For each of 10 crystals that contain gallium, the following table gives the minimum direct gap, mean nearest-neighbour distance, effective hole mass and effective electron mass as calculated with r2SCAN in VASP.

```
crystal	minimum direct gap (eV)	mean nearest-neighbour distance (Å)	hole mass (mₑ)	electron mass (mₑ)
Ga6SbAs5 (P31m)	0.550	2.47	0.118	0.1
Ga2InP3 (P3m1)	1.407	2.39	0.234	0.1
ScAlGaInAs4 (Pm)	0.983	2.51	0.183	0.1
GaInCdTe4 (P222)	1.002	2.71	0.269	0.1
YGaAs2 (P-4m2)	0.766	2.58	0.645	0.2
Al3Ga2As4P (Imm2)	1.673	2.43	0.232	0.2
Sc3Al3Ga2P8 (Cmm2)	1.171	2.41	1.416	0.4
SrGaBO4 (Pnma)	4.424	1.67	1.956	0.4
Sc3Al2GaN6 (Amm2)	2.152	1.97	0.419	0.7
ScAl2GaN4 (P3m1)	3.388	1.93	0.693	0.9
```

In most cases, a larger mean nearest-neighbour distance goes together with a smaller minimum direct gap. Compared with Ga6SbAs5, GaInCdTe4 has a larger mean nearest-neighbour distance (2.71 Å vs. 2.47 Å) and still a larger minimum direct gap (1.002 eV vs. 0.550 eV), contrary to the trend.